# Computed minimum direct gap, effective electron mass, formation energy and effective hole mass for crystals that contain lead

The table collects PBEsol results from Quantum ESPRESSO 7.5 for the minimum direct gap, effective electron mass, formation energy and effective hole mass of 12 crystals that contain lead.

| crystal | minimum direct gap (eV) | electron mass (mₑ) | formation energy (eV/atom) | hole mass (mₑ) |
|---|---|---|---|---|
| CdPb4Te4S (R3m) | 0.558 | 0.161 | -0.38 | 0.203 |
| Cd2Pb2TeSeS2 (Amm2) | 0.844 | 0.358 | -0.38 | 0.489 |
| MgPb3Se2S2 (Cm) | 1.026 | 0.218 | -0.72 | 0.194 |
| Cs2SnPbI6 (P4/mmm) | 0.583 | 0.108 | -1.15 | 0.061 |
| PbSO3 (P2_1/m) | 3.260 | 0.694 | -1.38 | 2.897 |
| Li8SnPbO8 (Amm2) | 1.874 | 0.538 | -1.78 | 1.495 |
| ZrSnPb2O6 (Pmm2) | 2.396 | 0.343 | -2.01 | 0.633 |
| LaTaPb2O6 (C2/m) | 1.897 | 0.359 | -2.36 | 0.828 |
| ZrTiPb2O6 (Cm) | 2.734 | 0.740 | -2.47 | 0.534 |
| ZrHfPb2O6 (I4mm) | 2.582 | 0.320 | -2.59 | 0.564 |
| Y2ZrPbO6 (R32) | 1.942 | 0.929 | -2.85 | 2.876 |
| CaPbF4 (P2_1/m) | 4.969 | 0.863 | -3.15 | 2.678 |

The effective electron mass ranges from 0.108 mₑ for Cs2SnPbI6 to 0.929 mₑ for Y2ZrPbO6. The effective electron mass mostly increases along with the effective hole mass: a larger effective hole mass usually comes with a larger effective electron mass. The tendency does not hold for LaTaPb2O6 and ZrTiPb2O6. With an effective hole mass of 0.828 mₑ, LaTaPb2O6 exceeds ZrTiPb2O6 (0.534 mₑ) in this respect, but its effective electron mass of 0.359 mₑ is smaller than that of ZrTiPb2O6, which is 0.740 mₑ.